Density, mean nearest-neighbour distance and band gap of crystals that contain hafnium

Computed with revPBE (SIESTA): density, mean nearest-neighbour distance and band gap for 16 crystals that contain hafnium. revPBE tends to overestimate volumes slightly, so the densities here are likely slightly low.

| crystal | density (g/cm³) | mean nearest-neighbour distance (Å) | band gap (eV) |
|---|---|---|---|
| HfGeO4 (F-43m) | 3.30 | 1.8038 | 4.69 |
| HfSi2O6 (C222) | 3.50 | 1.6733 | 5.24 |
| Zr3HfTi4Si8 (Pmm2) | 5.36 | 2.6713 | 0.00 |
| Ca2HfSnO6 (Fm-3m) | 5.63 | 2.2274 | 3.37 |
| Sr3Hf2TiO9 (P-3m1) | 6.50 | 2.1952 | 2.62 |
| HfTiSi2Ge2 (F222) | 7.16 | 2.6706 | 0.00 |
| Sr3Hf2TaO9 (P-3m1) | 7.35 | 2.2254 | 0.00 |
| HfGeO4 (I4_1/a) | 8.04 | 1.8776 | 3.75 |
| Hf2SN2 (Immm) | 8.13 | 2.2463 | 2.08 |
| ZrHfTiPb3O9 (P3m1) | 8.36 | 2.1151 | 2.84 |
| HfSnO4 (I4_1/a) | 8.37 | 2.0574 | 2.59 |
| HfCo2Si2 (I4/mmm) | 8.60 | 2.3841 | 0.00 |
| Zr3Hf2N5 (Immm) | 9.56 | 2.2769 | 0.00 |
| HfTaPb2O6 (P4/mmm) | 10.14 | 2.2235 | 0.00 |
| HfO2 (fluorite) | 10.43 | 2.2160 | 3.81 |
| HfC (P6_3/mmc) | 10.46 | 2.2356 | 0.00 |

The largest mean nearest-neighbour distance belongs to Zr3HfTi4Si8 (2.6713 Å) and the smallest to HfSi2O6 (1.6733 Å). Where the band gap is larger, the mean nearest-neighbour distance is mostly smaller. One exception is Hf2SN2. Its band gap is larger than that of HfTaPb2O6 (2.08 eV vs 0.00 eV), but its mean nearest-neighbour distance is larger (2.2463 Å vs 2.2235 Å).